Calculations with LAK in VASP gave the net spin moment per atom, degree of spin polarisation near the Fermi level and density of states near the Fermi level shown here for 8 crystals of three elements. The calculations used structures previously relaxed with PBEsol. Unlike the other quantities, the mean atomic mass requires no calculation beyond the formula.

\begin{tabular}{lrrrrr}
\hline
crystal & structure & net moment per atom (μB) & degree of spin polarisation (\%) & mean atomic mass (u) & DOS within 0.2 eV of the Fermi level (states/eV per atom) \\
\hline
TiPt4Mo & F-43m & 0.377 & 13.15 & 154.0 & 0.5 \\
Co3Cu3Pt2 & P4mm & 0.824 & 59.49 & 94.7 & 0.5 \\
Co3Ni3Pt2 & P4mm & 1.145 & 68.31 & 92.9 & 0.8 \\
Co3Ni3Pt2 & Pm & 1.073 & 65.70 & 92.9 & 0.8 \\
AlCo2Ru & Heusler & 1.217 & 52.08 & 61.5 & 0.2 \\
MnFeCo & I4mm & 2.510 & 24.22 & 56.6 & 0.5 \\
FeNi2Si & Heusler & 0.901 & 32.54 & 50.3 & 0.5 \\
LaTiO3 & P3m1 & 0.200 & 100.00 & 47.0 & 0.4 \\
\hline
\end{tabular}

Of all entries, MnFeCo has the largest net spin moment per atom, 2.510 μB, and LaTiO3 the smallest net spin moment per atom, 0.200 μB. No clear relation between net spin moment per atom and degree of spin polarisation near the Fermi level is seen in this table.